We calculated Debye temperature, formation energy and shear modulus for 16 crystals that contain sulfur. The runs used PET-MAD-S 1.6 in UPET. Results are in the table.

| crystal | structure | elastic Debye temperature (K) | formation energy (eV/atom) | shear modulus (GPa) |
|---|---|---|---|---|
| Cs2Pt3S4 | Fmmm | 142.7 | −0.9215 | 10.9 |
| Cs2PdPt2S4 | C2/m | 148.9 | −0.9252 | 10.9 |
| ZrP2S6 | Fdd2 | 158.5 | −0.8371 | 4.8 |
| In4TeS3 | P2_1 | 199.5 | −0.6125 | 17.3 |
| ZnCd3Te2S2 | Cmm2 | 199.8 | −0.6805 | 17.5 |
| CdS | wurtzite | 203.2 | −0.8324 | 14.9 |
| Ge2Se3S | C2 | 203.3 | −0.3366 | 14.5 |
| GaInTeS2 | Cc | 205.3 | −0.6967 | 15.8 |
| In4Se3S3 | R32 | 230.9 | −0.6883 | 21.6 |
| ZnCdSeS | P3m1 | 237.5 | −0.8511 | 21.0 |
| ZnCu2PbS4 | Ama2 | 237.9 | −0.4488 | 20.4 |
| Cu3SbS4 | Amm2 | 266.8 | −0.2599 | 21.8 |
| Zn8TeSe2S5 | Pm | 309.4 | −0.8980 | 31.4 |
| ZnS | wurtzite | 349.7 | −1.0217 | 33.1 |
| Be6Te5S | Cm | 358.0 | −0.5590 | 42.9 |
| Mg5TeSe2S2 | I4mm | 379.5 | −1.4172 | 37.7 |

Mg5TeSe2S2 has the highest Debye temperature in the table, at 379.5 K. Cs2Pt3S4 has the lowest, at 142.7 K. The trend is positive. Crystals whose shear modulus is higher usually show a higher Debye temperature. An exception: In4TeS3 has a higher shear modulus than Ge2Se3S (17.3 GPa, 14.5 GPa), but a lower Debye temperature (199.5 K, 203.3 K). Compare also ZnCd3Te2S2 with GaInTeS2. The shear modulus is higher for ZnCd3Te2S2 (17.5 GPa) than for GaInTeS2 (15.8 GPa). The Debye temperature does not follow. It is lower for ZnCd3Te2S2 (199.8 K) than for GaInTeS2 (205.3 K).